The table lists the band gap and longitudinal speed of sound of 6 crystals of space group P-4m2 that contain carbon, all calculated with PBE in GPAW 26.7.0.

| crystal | band gap (eV) | longitudinal speed of sound (km/s) |
|---|---|---|
| GeSiC2 | 1.5 | 9.538 |
| GeC3 | 1.3 | 10.333 |
| SnC3 | 0.3 | 7.715 |
| HfSiC2 | 0.0 | 5.587 |
| Ge3C | 0.0 | 5.631 |
| Si3C | 0.0 | 9.255 |

The longitudinal speed of sound is highest for GeC3 and lowest for HfSiC2: 10.333 km/s against 5.587 km/s. Where the band gap is larger, the longitudinal speed of sound tends to be higher too. GeSiC2 and GeC3 break the tendency. The band gap is larger for GeSiC2 (1.5 eV, against 1.3 eV), while the longitudinal speed of sound is lower for GeSiC2 (9.538 km/s, against 10.333 km/s).